For 14 crystals that contain tantalum, the volume per atom and formation energy were calculated with LDA in GPAW and are given below. No calculation is involved in the mean atomic mass. It is fixed by the formula.

| crystal | structure | mean atomic mass (u) | volume per atom (Å³) | formation energy (eV/atom) |
|---|---|---|---|---|
| TaNbSb2 | Imm2 | 129 | 20.2 | −0.14 |
| TaGe2B | P3m1 | 84 | 16.3 | 0.28 |
| Ta4Al3 | P6/mmm | 115 | 16.0 | −0.19 |
| TaAl5 | P6_322 | 53 | 15.6 | −0.17 |
| Ti4TaAl9Mo2 | Pmmm | 50 | 15.1 | −0.33 |
| Ta4Al11Ni | C222 | 67 | 15.0 | −0.31 |
| TiTaSi4 | P2_1/m | 57 | 14.0 | −0.51 |
| TaNbO5 | Pm | 51 | 13.3 | −3.11 |
| TaWN2 | P3m1 | 98 | 11.9 | −0.72 |
| BaSrTaAlO6 | F-43m | 53 | 11.9 | −3.43 |
| Hf2TaWO8 | Cmmm | 71 | 11.7 | −3.11 |
| HfTa2C3 | Cmcm | 96 | 11.1 | −0.82 |
| Ta2VN3 | P-6 | 76 | 10.3 | −1.46 |
| TaV2N3 | P-6m2 | 54 | 9.0 | −1.51 |

The largest volume per atom belongs to TaNbSb2 and the smallest volume per atom to TaV2N3. Crystals with a larger volume per atom tend to have a higher formation energy as well. The trend does not hold for TaNbO5 compared with HfTa2C3. With a volume per atom of 13.3 Å³ against 11.1 Å³, TaNbO5 still has the lower formation energy, −3.11 eV/atom against −0.82 eV/atom. Whether every crystal here can be synthesised is not established by the calculations, and some are purely hypothetical.